GPAW was used with HSE06@PBE to calculate the minimum direct gaps of the 10 crystals of space group Cmcm that contain sulfur tabulated below. The crystal structures had been relaxed beforehand with r2SCAN, not with the method used for these calculations. The column giving mean atomic mass is obtained from each formula and is not an outcome of the calculations.

```
crystal   mean atomic mass (u)  minimum direct gap (eV)
BaCaSO                   56.37                    3.233
CdSO4                    34.74                    5.543
CsLuCdS3                 86.08                    3.694
BaMgSO                   52.42                    3.712
CaSO4                    22.69                    8.610
Ag2S                     82.60                    2.302
MgSO4                    20.06                    7.987
BaZnSO                   62.69                    3.662
BaCdSO                   74.45                    2.744
KAuS                     89.38                    3.165
```

The largest minimum direct gap in the table belongs to CaSO4 (8.610 eV), and the smallest to Ag2S (2.302 eV). Crystals with a higher mean atomic mass generally have a smaller minimum direct gap, although the pattern is not without exceptions. The trend does not hold for CsLuCdS3 and BaCaSO. Although CsLuCdS3 has the higher mean atomic mass of the two (86.08 u versus 56.37 u), its minimum direct gap of 3.694 eV is larger than that of BaCaSO (3.233 eV). KAuS and Ag2S also run against the trend. At 89.38 u, the mean atomic mass of KAuS is higher than that of Ag2S, which is 82.60 u. Even so, KAuS has the larger minimum direct gap: 3.165 eV, compared with 2.302 eV for Ag2S. Taking only the 7 crystals that contain oxygen, the mean minimum direct gap comes to 5.070 eV. The other crystals give a mean of 3.054 eV.